## Elastic constant C11, Debye temperature and minimum optical phonon frequency in a set of crystals that contain nitrogen

The table below lists the elastic constant C11, Debye temperature and minimum optical phonon frequency of 10 crystals that contain nitrogen, as calculated with SevenNet-0 in SevenNet.

```json
[
  {"crystal": "Hf4TiCN4 (R3m)", "C11 (GPa)": 402.95, "elastic Debye temperature (K)": 442.63, "min. optical phonon at Γ (cm⁻¹)": 67.6},
  {"crystal": "Nb6CN2 (P-31m)", "C11 (GPa)": 341.17, "elastic Debye temperature (K)": 406.18, "min. optical phonon at Γ (cm⁻¹)": 117.6},
  {"crystal": "WMo3N4 (P-6m2)", "C11 (GPa)": 496.38, "elastic Debye temperature (K)": 487.90, "min. optical phonon at Γ (cm⁻¹)": 52.5},
  {"crystal": "TiTaCN (P-6m2)", "C11 (GPa)": 426.97, "elastic Debye temperature (K)": 476.16, "min. optical phonon at Γ (cm⁻¹)": 54.2},
  {"crystal": "Ti6C5N (P-3m1)", "C11 (GPa)": 469.84, "elastic Debye temperature (K)": 850.78, "min. optical phonon at Γ (cm⁻¹)": 100.2},
  {"crystal": "ZrTaCN (R-3m)", "C11 (GPa)": 397.20, "elastic Debye temperature (K)": 450.04, "min. optical phonon at Γ (cm⁻¹)": 56.5},
  {"crystal": "AlGaInN3 (P3m1)", "C11 (GPa)": 281.15, "elastic Debye temperature (K)": 526.51, "min. optical phonon at Γ (cm⁻¹)": 93.4},
  {"crystal": "ZrHf3N4 (P-6m2)", "C11 (GPa)": 392.95, "elastic Debye temperature (K)": 438.71, "min. optical phonon at Γ (cm⁻¹)": 78.3},
  {"crystal": "ScInN2 (P4/mmm)", "C11 (GPa)": 314.29, "elastic Debye temperature (K)": 547.12, "min. optical phonon at Γ (cm⁻¹)": 152.8},
  {"crystal": "YAl2InN4 (P-42m)", "C11 (GPa)": 192.43, "elastic Debye temperature (K)": 483.39, "min. optical phonon at Γ (cm⁻¹)": 134.8}
]
```

As a rule, those crystals whose minimum optical phonon frequency is higher have an elastic constant C11 that is lower. Not every pair follows the trend. Ti6C5N, whose minimum optical phonon frequency is higher than that of ZrTaCN (100.2 cm⁻¹ versus 56.5 cm⁻¹), has an elastic constant C11 of 469.84 GPa, which is higher than the 397.20 GPa found for ZrTaCN.